## Crystals that contain copper: volume per atom, density of states near the Fermi level and formation energy

The table below lists the volume per atom, density of states near the Fermi level and formation energy of 12 crystals that contain copper, calculated with r2SCAN in VASP 6.6.1.

| crystal | volume per atom (Å³) | DOS within 0.2 eV of the Fermi level (states/eV per atom) | formation energy (eV/atom) |
|---|---|---|---|
| LuCuO3 (cubic perovskite) | 10.36 | 0.2 | −1.967 |
| MgCu3O4 (Amm2) | 12.05 | 0.6 | −1.098 |
| CdCu2SnO4 (I4mm) | 12.74 | 0.4 | −0.858 |
| AlCuIr (Imma) | 12.89 | 0.4 | −0.289 |
| Al2Ni2Cu3Pt3 (Pm) | 13.21 | 0.5 | −0.256 |
| NiCu5Sn2 (Amm2) | 13.78 | 0.4 | 0.000 |
| Cu4Ag3 (I4/mmm) | 14.01 | 0.3 | 0.055 |
| Al2CuAg (Pmm2) | 14.85 | 0.2 | −0.052 |
| TaCu (R-3m) | 15.37 | 0.7 | 0.312 |
| ZrCuGe2 (P4/nmm) | 16.48 | 0.4 | −0.513 |
| ZnCuIN (R3m) | 17.01 | 0.7 | 0.381 |
| In3Cu (Cu3Au type) | 21.70 | 0.4 | 0.179 |

The formation energy and the volume per atom tend to rise together: where the formation energy is higher, the volume per atom is usually larger too. Compare NiCu5Sn2 and ZrCuGe2: the formation energy is 0.000 eV/atom for NiCu5Sn2 and −0.513 eV/atom for ZrCuGe2, so NiCu5Sn2 has the higher formation energy. Its volume per atom, however, is smaller: 13.78 Å³ against 16.48 Å³. Of all entries, In3Cu has the largest volume per atom (21.70 Å³) and LuCuO3 the smallest (10.36 Å³).